For 9 gallium-doped crystals that contain selenium, the distance to the site's neighbours, substitution energy and change in volume per atom were calculated with rVV10 using the unnamed plane-wave code. The results are given below.

| crystal | crystal structure | defect | mean distance to neighbours (Å) | substitution energy (eV) | change in volume (%) |
|---|---|---|---|---|---|
| TiSnSe4 | P3m1 | Ga-doped, cell of 24 atoms | 2.65 | 0.1 | -2.924 |
| PtSnSe4 | P-3m1 | Ga-doped, cell of 24 atoms | 2.68 | 0.0 | -2.786 |
| CdSnTeSe | R3m | Ga-doped, cell of 28 atoms | 3.11 | 0.2 | -1.174 |
| HgSnTeSe | Pm | Ga-doped, −1.6% biaxial strain in the (100) plane, cell of 32 atoms | 2.99 | -0.5 | -0.780 |
| GeSnSeS | Pm | Ga-doped, cell of 32 atoms | 2.55 | 0.3 | -0.370 |
| InSe | R3m | Ga-doped, cell of 28 atoms | 2.72 | 2.5 | -0.183 |
| ZrSeS | Cm | Ga-doped, cell of 36 atoms | 2.79 | 4.0 | -0.060 |
| Nb2PdSe2S4 | C2/m | Ga-doped, cell of 45 atoms | 2.47 | 0.5 | 0.598 |
| Nb2Sn2SeS7 | P3m1 | Ga-doped, cell of 36 atoms | 2.60 | 1.7 | 1.363 |

The substitution energy and the change in volume per atom generally rise together across the table. The tendency does not hold for Ga-doped TiSnSe4 and Ga-doped HgSnTeSe. Although Ga-doped TiSnSe4 has the higher substitution energy, 0.1 eV compared with -0.5 eV, its change in volume per atom of -2.924 % is smaller than the -0.780 % of Ga-doped HgSnTeSe. All defects are neutral, and their energies refer to atoms exchanged with the pure elements.